**Comparing band gap and mean nearest-neighbour distance across films that contain arsenic**

In this example we look at 10 films that contain arsenic. For each of them the table gives the band gap and mean nearest-neighbour distance, all calculated with PBE using the unnamed plane-wave code.

| crystal | crystal structure | film | band gap (eV) | mean nearest-neighbour distance (Å) |
|---|---|---|---|---|
| Ga2SbAs(110) | – | 9 Å, As at the surface | 0.601 | 2.5461 |
| In5AsP4(100) | Imm2 | 4.2 Å | 1.766 | 2.5255 |
| Al6As5P(10-10) | P31m | 12.0 Å | 1.598 | 2.4262 |
| Ga2InAs2P(11-20) | P3m1 | 8.2 Å | 1.145 | 2.4603 |
| Al5As2P3(11-20) | R3m | 4.0 Å | 2.133 | 2.3390 |
| Rb3As(0001) | P6_3/mmc | 16.3 Å | 0.000 | 3.6067 |
| In2SbAs(100) | P-4m2 | 11.4 Å | 0.401 | 2.7437 |
| AlAs(110) | zinc blende | 16.2 Å | 1.036 | 2.4657 |
| Ga5As2P3(11-20) | R3m | 4.0 Å | 1.776 | 2.3400 |
| In6Sb3AsP2(10-10) | P31m | 6.7 Å | 0.773 | 2.6504 |

As a rule of thumb for this table, a larger band gap mostly comes with a smaller mean nearest-neighbour distance, even if not every pair of crystals follows it. We should not expect the rule to hold for every pair. For In5AsP4(100) and Ga2InAs2P(11-20), the band gap values are 1.766 eV and 1.145 eV, so In5AsP4(100) has the larger one, but the mean nearest-neighbour distance values are 2.5255 Å and 2.4603 Å, and the mean nearest-neighbour distance of In5AsP4(100) is larger. If we sort the table by mean nearest-neighbour distance, Rb3As(0001) comes out on top with 3.6067 Å, and Al5As2P3(11-20) sits at the bottom with 2.3390 Å.